# Density of states near the Fermi level and substitution energy across a set of phosphorus-doped crystals

For 12 phosphorus-doped crystals, we calculated the density of states near the Fermi level and substitution energy with rev-vdW-DF2 in VASP 6.6.1, and the results are listed in the table.

```
crystal     crystal structure                     defect  DOS within 0.4 eV of the Fermi level (states/eV per atom)  substitution energy (eV)
TiMoS4                    R3m  P-doped, cell of 24 atoms                                                       0.26                     2.194
TaMoSe2S2               P-6m2  P-doped, cell of 24 atoms                                                       0.45                     2.109
VWSe2S2                  P3m1  P-doped, cell of 24 atoms                                                       0.44                     1.750
TiMoSe2S2                P3m1  P-doped, cell of 24 atoms                                                       0.31                     1.701
TiPtSe2S2               P-3m1  P-doped, cell of 24 atoms                                                       0.30                     1.641
TaWSe4                  P-6m2  P-doped, cell of 24 atoms                                                       0.38                     1.294
TaSnSe2S2                  Pm  P-doped, cell of 24 atoms                                                       0.31                     1.270
SnPbSeS                  P3m1  P-doped, cell of 36 atoms                                                       0.13                     1.196
HfPtTe2S2                  Pm  P-doped, cell of 24 atoms                                                       0.27                     1.101
TiPtTe2Se2                 Pm  P-doped, cell of 24 atoms                                                       0.29                     0.871
TiTeSe                  P-6m2  P-doped, cell of 24 atoms                                                       0.70                     0.452
Pt3Se5S                    Cm  P-doped, cell of 27 atoms                                                       0.26                     0.224
```

If we sort the table by substitution energy, P-doped TiMoS4 comes out on top with 2.194 eV and P-doped Pt3Se5S at the bottom with 0.224 eV. Sorting the table by density of states near the Fermi level does not put the substitution energy in any recognisable order. For the defects, two conventions apply: they are neutral, and their energies are for exchange of atoms with the pure elements.